Computed mean nearest-neighbour distance and ionisation energy for films with (010) faces

Here are the mean nearest-neighbour distance and ionisation energy of 10 films with (010) faces. None of these values is taken from experiment: each comes from my own LDA calculation in VASP.

| crystal | crystal structure | film | mean nearest-neighbour distance (Å) | ionisation energy (eV) |
|---|---|---|---|---|
| K2PtS2(010) | Immm | 6.9 Å | 2.5783 | 4.119 |
| CeRhAs(010) | Pnma | 4.3 Å | 2.4433 | 4.156 |
| ScInN2(010) | C2/m | 6.4 Å | 2.1073 | 4.636 |
| BiSb3Te4S2(010) | Cm | 4.2 Å | 2.6174 | 4.892 |
| GaIn2AsP2(010) | Imm2 | 6.1 Å | 2.4321 | 5.071 |
| Al2Ga2InAs5(010) | Imm2 | 6.1 Å | 2.4560 | 5.229 |
| Al3Sb2As(010) | Imm2 | 6.3 Å | 2.5307 | 5.316 |
| ZnCd2Hg3Te6(010) | Cm | 6.7 Å | 2.6888 | 5.409 |
| AlIn2As2P(010) | Cm | 4.1 Å | 2.4029 | 5.546 |
| SiGeSnN4(010) | P2_1/m | 7.8 Å | 1.7695 | 5.908 |

No clear tendency links the mean nearest-neighbour distance to the ionisation energy among these crystals. I find the highest ionisation energy for SiGeSnN4(010) (5.908 eV) and the lowest for K2PtS2(010) (4.119 eV).